## Calculated maximum gap near the Fermi level and substitution energy of silicon-doped crystals that contain nitrogen

Each of the 10 silicon-doped crystals that contain nitrogen in the table has its maximum gap near the Fermi level and substitution energy from a calculation with PBEsol, run in Quantum ESPRESSO 7.5.

```
crystal   crystal structure                                                              defect  max. gap near the Fermi level (eV)  substitution energy (eV)
GaAl3N4                  Pm                                          Si-doped, cell of 32 atoms                                 3.4                      2.64
AlBN2                  P3m1  Si-doped, −1% biaxial strain in the (0001) plane, cell of 36 atoms                                 2.9                      1.44
Al2Ga3N5                 Cm                                          Si-doped, cell of 30 atoms                                 2.5                      1.88
AlN                P6_3/mmc                                          Si-doped, cell of 32 atoms                                 2.5                      3.06
AlGa4N5                 R3m                                          Si-doped, cell of 40 atoms                                 1.9                      0.11
Y2ScInN4              I-4m2                                          Si-doped, cell of 32 atoms                                 1.0                     -0.39
Ga3InN4                P3m1                                          Si-doped, cell of 32 atoms                                 0.7                     -0.49
AlGaInN3               P3m1                                          Si-doped, cell of 24 atoms                                 0.5                      1.50
V3Ga3N8                  Pm                                          Si-doped, cell of 28 atoms                                 0.4                      1.57
GaInN2                 P3m1                                          Si-doped, cell of 36 atoms                                 0.3                      3.84
```

The largest maximum gap near the Fermi level belongs to Si-doped GaAl3N4 (3.4 eV), the smallest maximum gap near the Fermi level to Si-doped GaInN2 (0.3 eV). Knowing the maximum gap near the Fermi level of a crystal here says little about its substitution energy. Averaged over the 6 crystals that contain aluminium, the maximum gap near the Fermi level is 2.3 eV. For the remaining crystals it is 0.6 eV. The energies below are for neutral defects, measured against the pure elements as the source and sink of atoms.